For 8 films with (100) faces we ran PET-MAD-S 1.6 calculations in UPET. The table shows the resulting surface energy and mean nearest-neighbour distance.

| crystal | crystal structure | film | surface energy (J/m²) | mean nearest-neighbour distance (Å) |
|---|---|---|---|---|
| BaClF(100) | P4/nmm | 10.9 Å | 0.52 | 2.7712 |
| Ga2InSb3(100) | I-4m2 | 8.8 Å | 0.51 | 2.6811 |
| MoGe2(100) | Pnma | 12.6 Å | 1.72 | 2.5791 |
| Al2Cu(100) | C2/m | 15.9 Å | 1.29 | 2.5699 |
| TiCu(100) | P4/nmm | 9.4 Å | 2.34 | 2.5590 |
| OsS2(100) | Pnnm | 18.0 Å | 2.08 | 2.2834 |
| Ti2N(100) | I4_1/amd | 6.2 Å | 2.17 | 2.0213 |
| SiO2(100) | Pna2_1 | 10.2 Å | 2.20 | 1.5754 |

If you compare pairs of crystals, the one with the higher surface energy mostly has the smaller mean nearest-neighbour distance. Not every pair follows this. For TiCu(100) the surface energy is 2.34 J/m² and the mean nearest-neighbour distance is 2.5590 Å. For Ti2N(100) they are 2.17 J/m² and 2.0213 Å. So the higher surface energy here comes with the larger mean nearest-neighbour distance. The highest surface energy in the table belongs to TiCu(100) (2.34 J/m²). The lowest surface energy belongs to Ga2InSb3(100) (0.51 J/m²).